Computed outward shift of the neighbours and maximum shift of a host atom for a set of point defects in crystals that contain tin

For 9 point defects in crystals that contain tin, the outward shift of the neighbours and maximum shift of a host atom were determined by calculation. The method was PBEsol and the code was the unnamed code.

```
crystal   crystal structure                                                                          defect  mean outward shift of neighbours (Å)  max. shift of a host atom (Å)
Si9Sn                   R3m                               Sn-on-Si antisite (site 9 of 9), cell of 30 atoms                                 0.174                          0.179
SnPb3Se4             Pmn2_1                               Pb-on-Se antisite (site 3 of 3), cell of 32 atoms                                 0.078                          0.141
CuPd2Sn              P4/mmm                                             Sn-on-Cu antisite, cell of 32 atoms                                 0.055                          0.173
SnSe              rock salt                                             Se-on-Sn antisite, cell of 32 atoms                                 0.055                          0.055
CuAu5Sn6              P-3m1                                      Sn vacancy (site 1 of 3), cell of 35 atoms                                -0.015                          0.094
AuSn                   Cmcm  Au-on-Sn antisite, −1.5% biaxial strain in the (11-20) plane, cell of 32 atoms                                -0.016                          0.042
Si2Ge3Sn               P3m1                               Si-on-Ge antisite (site 4 of 6), cell of 48 atoms                                -0.035                          0.051
Si3SnC4                P3m1          Sn vacancy, −1.5% biaxial strain in the (0001) plane, cell of 31 atoms                                -0.070                          0.164
SiGe6Sn5               P31m                                      Sn vacancy (site 2 of 2), cell of 35 atoms                                -0.736                          2.268
```

Comparison of the maximum shift of a host atom with the outward shift of the neighbours reveals no consistent trend across these crystals. Values of the outward shift of the neighbours range from -0.736 Å for the Sn vacancy in SiGe6Sn5 to 0.174 Å for the Sn-on-Si antisite in Si9Sn.